The following table contains the substitution energy and gap between filled and empty levels of 12 point defects in crystals that contain calcium. None of the values are measured. They were obtained from calculations with r2SCAN+rVV10 in the unnamed code.

| crystal | crystal structure | defect | substitution energy (eV) | gap between filled and empty levels (eV) |
|---|---|---|---|---|
| CaWO4 | I4_1/a | Sc-doped, cell of 48 atoms | 1.017 | 0.000 |
| CaV2O6 | C2/m | Se-doped, cell of 54 atoms | 3.395 | 1.902 |
| Ca2SiO4 | I4/mmm | H-doped, cell of 35 atoms | 7.109 | 0.317 |
| CaP | P-62m | Pb-doped, cell of 36 atoms | 2.609 | 0.000 |
| Ca2SnO4 | Pbam | Ge-doped, cell of 56 atoms | 0.508 | 3.455 |
| CaV2O5 | Pmmn | N-doped, cell of 32 atoms | 3.248 | 0.722 |
| CaSc2O4 | Cmcm | Y-doped, cell of 42 atoms | -0.393 | 0.000 |
| CaAl2O4 | P2_1/m | Ti-doped, cell of 56 atoms | 1.385 | 0.969 |
| Ba2CaWO6 | I4/m | K-doped, cell of 30 atoms | 4.822 | 0.000 |
| CaF2 | fluorite | Te-doped, cell of 24 atoms | 10.365 | 1.756 |
| BaCaTi2O6 | Amm2 | Sr-doped, cell of 40 atoms | -0.243 | 2.526 |
| CaMo2PbO8 | I-4 | Nb-doped, cell of 24 atoms | -0.485 | 0.000 |

Sorting the crystals by substitution energy reveals no consistent pattern in their gap between filled and empty levels. All defects considered here are neutral. Their energies are given for atoms exchanged with the pure elements.